**Crystals of space group P4/mmm: Young's modulus, elastic constant C44, volume per atom and maximum zone-centre phonon frequency without LO shift from calculation**

The table below lists the Young's modulus, elastic constant C44, volume per atom and maximum zone-centre phonon frequency without LO shift of 17 crystals of space group P4/mmm, all calculated with PET-OMat-S in UPET 0.3.1.

```
crystal,Young's modulus (GPa),C44 (GPa),volume per atom (Å³),"max. phonon at Γ, no LO shift (cm⁻¹)"
K2InAuI6,17.3,4,42.06,133.03
ZnGeTe2,66.7,22,25.51,90.29
KGdIr2Se6,50.9,12,23.83,303.68
TaVP2,155.2,31,15.56,344.74
Sr2CrAgO4,135.4,28,14.94,580.42
Mn2CoPd,170.7,94,13.47,273.81
Al2CuRu,218.2,99,13.42,412.47
Ba2VRuO6,223.1,94,13.04,582.99
Zn5NiCu4,105.0,78,12.77,234.54
Ba2VPO6,194.9,89,12.73,890.93
Mn3FeNi4,147.7,101,12.00,256.37
MnNi9Pt2,225.6,117,11.84,271.61
MnFe6Co,216.7,107,11.32,313.00
Mn3Fe13,209.6,109,11.25,318.93
MnFeNi6,236.8,134,11.15,283.33
TiAlN2,377.6,145,9.18,582.57
Ni2CN,168.9,59,8.40,290.59
```

At the top stands TiAlN2, whose elastic constant C44 of 145 GPa is the highest in the table. At the other end lies K2InAuI6, at 4 GPa. Where the Young's modulus is higher, the elastic constant C44 is usually higher too. Ba2VPO6 and Mn3FeNi4 do not fit the pattern. The Young's modulus of Ba2VPO6, 194.9 GPa, is higher than that of Mn3FeNi4, 147.7 GPa, but its elastic constant C44 is lower: 89 GPa versus 101 GPa. The same holds for Ba2VRuO6 compared with Mn3Fe13. Although Ba2VRuO6 has a higher Young's modulus (223.1 GPa versus 209.6 GPa), its elastic constant C44 of 94 GPa is lower than the value of 109 GPa for Mn3Fe13. Averaged over the 6 crystals that contain manganese, the elastic constant C44 comes to 110 GPa. For the others it is 60 GPa. Calculations of this kind do not show whether all of these crystals can be made. Some of them exist only on paper.